### Computed maximum atomic spin moment and maximum gap near the Fermi level of point defects in crystals that contain potassium

The table below lists the maximum atomic spin moment and maximum gap near the Fermi level of 17 point defects in crystals that contain potassium, all calculated with HSE06 in VASP 6.6.1. The geometries came from an earlier relaxation with PBE.

```
crystal      crystal structure                                                                  defect  max. spin moment of an atom (μB)  max. gap near the Fermi level (eV)
K2AgBi                    Cmcm                                                                  25% Ge                              0.25                                0.66
KBa4Sb3O                  Fmmm                                              La-doped, cell of 36 atoms                              0.13                                0.89
KBiS2                     R-3m                                              Sb-doped, cell of 28 atoms                              0.24                                1.18
KBiTe2                    R-3m    As-doped, −0.8% biaxial strain in the (0001) plane, cell of 28 atoms                              0.19                                1.20
K2SnAs2S6                  P-3                                             K vacancy, cell of 32 atoms                              0.05                                1.59
K2NaInP2                  C2/c                                              Mg-doped, cell of 24 atoms                              0.08                                1.59
KNaLi2Se2                 P4mm                            25% P, +1% biaxial strain in the (001) plane                              0.33                                1.87
K2BiSbO6                    R3                                              Sn-doped, cell of 40 atoms                              0.15                                1.96
KLaTe2                    R-3m                                        K interstitial, cell of 29 atoms                              0.10                                2.15
RbKAl2Ge2O8                 P3                                                                 12.5% H                              0.30                                2.48
RbKH2                     R-3m                                        H interstitial, cell of 29 atoms                              0.04                                2.72
KMnF3         cubic perovskite                                                                  25% Cu                              4.55                                3.19
K4I3Cl                   Pm-3m                                            Cl vacancy, cell of 31 atoms                              0.00                                4.25
K2CaC2O6                  R-3m                                              Sr-doped, cell of 44 atoms                              0.05                                4.78
KBr                       R-3m                       6.25% Ba, −2.4% biaxial strain in the (111) plane                              0.01                                5.08
KMgF3         cubic perovskite                                              Bi-doped, cell of 35 atoms                              0.54                                5.25
K2NaCl3                  P-3m1  Na vacancy, −1.2% biaxial strain in the (0001) plane, cell of 23 atoms                              0.12                                6.11
```

The values did not reveal any clear link between the maximum atomic spin moment and the maximum gap near the Fermi level. In this set, the maximum atomic spin moment was largest for KMnF3 with 25% Cu, with 4.55 μB, and smallest for the Cl vacancy in K4I3Cl, with 0.00 μB.